# Computed elastic constant C12, Poisson's ratio and formation energy for crystals of space group I-4m2 that contain silicon

Each row is one of 9 crystals of space group I-4m2 that contain silicon, with its elastic constant C12, Poisson's ratio and formation energy as calculated with PBEsol in VASP.

| crystal | C12 (GPa) | Poisson's ratio | formation energy (eV/atom) |
|---|---|---|---|
| LaTaSiGeO8 | 60 | 0.329 | -2.658 |
| Si3Ge5Sn2 | 24 | 0.237 | 0.067 |
| HfSi2SnO8 | 63 | 0.300 | -2.762 |
| ZrSiO4 | 120 | 0.358 | -2.983 |
| SiGe5 | 21 | 0.210 | 0.007 |
| SiGeSn2O8 | 73 | 0.319 | -1.907 |
| Si4SnC5 | 29 | 0.194 | 0.008 |
| ScTaSi2O8 | 81 | 0.294 | -3.063 |
| ZrNiRuSi2 | 147 | 0.285 | -0.841 |

Nothing in the table has a Poisson's ratio above that of ZrSiO4, 0.358, or below that of Si4SnC5, 0.194. There's a trend here: go to a higher formation energy and the Poisson's ratio tends to be lower. Take LaTaSiGeO8 and ScTaSi2O8, though. The formation energy of LaTaSiGeO8 is higher, -2.658 eV/atom to -3.063 eV/atom, but its Poisson's ratio, at 0.329, is higher than the 0.294 of ScTaSi2O8.